This table covers 6 films that contain silicon. It shows the minimum direct gap, surface energy and mean nearest-neighbour distance of each. The values were computed with HSE06, using VASP 6.6.1.

\begin{tabular}{lrrrrr}
\hline
crystal & crystal structure & film & minimum direct gap (eV) & surface energy (J/m²) & mean nearest-neighbour distance (Å) \\
\hline
SiN2(110) & Pa-3 & 7.9 Å & 1.966 & 4.84 & 1.582 \\
SiGeN2O(010) & Cc & 5.6 Å & 3.584 & 1.98 & 1.662 \\
LiInSi2O6(001) & C2/c & 7.6 Å & 3.292 & 1.43 & 1.680 \\
GaSiO3(10-10) & P-31m & 8.1 Å & 4.570 & 1.26 & 1.727 \\
CdAg2SiTe4(100) & I-42m & 15.7 Å & 1.489 & 0.43 & 2.605 \\
Cu2SiSeS2(010) & Imm2 & 11.0 Å & 1.480 & 0.26 & 2.187 \\
\hline
\end{tabular}

The mean nearest-neighbour distance mostly falls as the surface energy grows. A few crystals may break this pattern. An exception: CdAg2SiTe4(100) has a surface energy of 0.43 J/m², above the 0.26 J/m² of Cu2SiSeS2(010). Its mean nearest-neighbour distance, 2.605 Å, is larger than the 2.187 Å of Cu2SiSeS2(010). Of all crystals here, SiN2(110) has the highest surface energy. Its value is 4.84 J/m². The lowest surface energy is that of Cu2SiSeS2(010), at 0.26 J/m².